**Debye temperature and bulk modulus of crystals of two elements**

We have now calculated the Debye temperature and bulk modulus for 16 crystals of two elements, using PBE in GPAW, and the results are collected in the table.

| crystal | elastic Debye temperature (K) | bulk modulus (GPa) |
|---|---|---|
| Al2Pd (antifluorite) | 330.5 | 109.9 |
| WS3 (ReO3 type) | 337.2 | 96.5 |
| WMo (CsCl type) | 404.1 | 282.4 |
| GaSb (wurtzite) | 246.8 | 46.0 |
| PdRu3 (Cu3Au type) | 496.7 | 272.0 |
| TaNb (CsCl type) | 257.1 | 182.8 |
| MnSe (I-4m2) | 196.6 | 48.6 |
| CaPd2 (cubic Laves) | 284.7 | 94.6 |
| CuI (zinc blende) | 176.2 | 38.5 |
| CuRh (P4/mmm) | 323.3 | 184.5 |
| K3Bi (P6_3/mmc) | 131.2 | 11.1 |
| CdAu (WC type) | 143.4 | 81.0 |
| MgPb3 (P-6m2) | 101.8 | 38.3 |
| Rb2Te (antifluorite) | 117.6 | 11.4 |
| CdTe (P3_121) | 169.4 | 38.9 |
| MgO (zinc blende) | 601.4 | 117.5 |

WMo comes out on top for bulk modulus with 282.4 GPa, while K3Bi sits at the bottom with 11.1 GPa. On the whole, the Debye temperature follows the bulk modulus upward, although some crystals may not fit the trend. A case that breaks the pattern is TaNb next to WS3. Its bulk modulus is higher, 182.8 GPa compared with 96.5 GPa, and still its Debye temperature is lower, 257.1 K compared with 337.2 K.